Listed here are 6 films that contain aluminium together with their work function and density of states near the Fermi level, which were computed with HSE06 using VASP 6.6.1. The calculations start from structures that had already been relaxed with PBEsol.

```
crystal	film	work function (eV)	DOS within 0.2 eV of the Fermi level (states/eV per atom)
Zr2Al3B10(11-20)	8 Å, Zr at the surface	3.82	0.22
Sc2Al3B10(11-20)	8 Å, Sc at the surface	3.89	0.17
Al3Cd2B10(11-20)	8 Å, Cd at the surface	4.31	0.16
TiAl3(111)	9 Å, Al at the surface	4.38	0.26
AlAu3Sn2(110)	15 Å, Al at the surface	4.70	0.35
AlB2(11-20)	8 Å, Al at the surface	4.98	0.15
```

No evident connection between the density of states near the Fermi level and the work function emerges from these data. Of all the crystals in the table, AlAu3Sn2(110) shows the highest density of states near the Fermi level (0.35 states/eV per atom) and AlB2(11-20) the lowest (0.15 states/eV per atom).